# Results for point defects in crystals that contain magnesium: maximum shift of a host atom and maximum gap near the Fermi level

For 16 point defects in crystals that contain magnesium, the maximum shift of a host atom and maximum gap near the Fermi level were calculated with PBE in the unnamed code. The results are given below.

\begin{tabular}{lrrrr}
\hline
crystal & crystal structure & defect & max. shift of a host atom (Å) & max. gap near the Fermi level (eV) \\
\hline
MgCd2Te2S & I-4m2 & Te-on-Cd antisite, cell of 30 atoms & 0.4 & 0.2 \\
MgZnCd2S2O2 & Amm2 & Zn interstitial, cell of 33 atoms & 1.6 & 0.5 \\
MgCo2O4 & spinel & O vacancy, cell of 27 atoms & 0.1 & 0.7 \\
Li2MgMn3O8 & R-3m & Li vacancy, cell of 55 atoms & 0.1 & 0.9 \\
Mg2SiSnN4 & I-4 & Si vacancy, cell of 39 atoms & 0.4 & 0.9 \\
Mg2ZnCdTe4 & Cm & Te vacancy (next to 3 Mg and 1 Zn), cell of 31 atoms & 0.8 & 1.0 \\
MgZn7O8 & Pm & O vacancy (site 4 of 8), cell of 31 atoms & 0.2 & 1.1 \\
MgZn3O4 & P3m1 & Zn-on-Mg antisite, cell of 32 atoms & 0.0 & 1.1 \\
MgGa2O4 & Imma & O vacancy (next to 3 Ga and 1 Mg), cell of 27 atoms & 0.3 & 1.4 \\
MgCdSeS & P3m1 & Mg-on-Cd antisite, cell of 36 atoms & 0.1 & 1.5 \\
MgZnGe4O10 & Amm2 & O vacancy (site 6 of 6), cell of 47 atoms & 0.8 & 1.6 \\
MgZn2O3 & Cm & O vacancy (site 4 of 6), cell of 35 atoms & 0.2 & 1.9 \\
Mg3ZnO4 & Cmmm & O vacancy (next to 4 Mg and 2 Zn), cell of 31 atoms & 0.3 & 2.3 \\
MgZnSiGeO6 & R3 & Ge vacancy, cell of 39 atoms & 0.4 & 2.8 \\
Mg2TiO4 & spinel & Mg vacancy, cell of 27 atoms & 0.2 & 4.0 \\
Mg2SiGeO6 & R3 & Ge-on-Si antisite, cell of 40 atoms & 0.1 & 4.3 \\
\hline
\end{tabular}

The largest and smallest values of maximum gap near the Fermi level are found for the Ge-on-Si antisite in Mg2SiGeO6 (4.3 eV) and the Te-on-Cd antisite in MgCd2Te2S (0.2 eV) respectively. No consistent trend links the maximum shift of a host atom to the maximum gap near the Fermi level across these crystals. The 3 crystals that contain germanium have a mean maximum gap near the Fermi level of 2.9 eV, against 1.3 eV for the others.